**Computed lattice parameter b and mean nearest-neighbour distance of selected crystals of space group P-1 that contain sulfur**

This table reports calculated lattice parameter b and mean nearest-neighbour distance for 12 crystals of space group P-1 that contain sulfur. The calculations used r2SCAN+D3(BJ) in VASP.

```
crystal         b (Å)  mean nearest-neighbour distance (Å)
ZrHfS4           7.30                               2.5383
Sn2SeS3          7.10                               2.5921
Bi6Te3Se4S2      7.29                               2.8705
H2C6S2I2O        7.49                               1.4271
Hf3Se2S4         6.34                               2.5587
Hf4TiSnS12       6.88                               2.5022
TeH2C6S2I2       8.13                               1.5168
Sb6Te3Se4S2      7.08                               2.7460
Sn3Se2S4         6.43                               2.5940
Ge3Se2S4         6.01                               2.4215
Bi4Sb2Te3Se4S2   7.22                               2.8029
NbS2Br2          6.56                               2.3891
```

The lattice parameter b shows no systematic dependence on the mean nearest-neighbour distance among these crystals. The lattice parameter b of TeH2C6S2I2, 8.13 Å, is the largest lattice parameter b in the set. At the other end lies Ge3Se2S4, with 6.01 Å.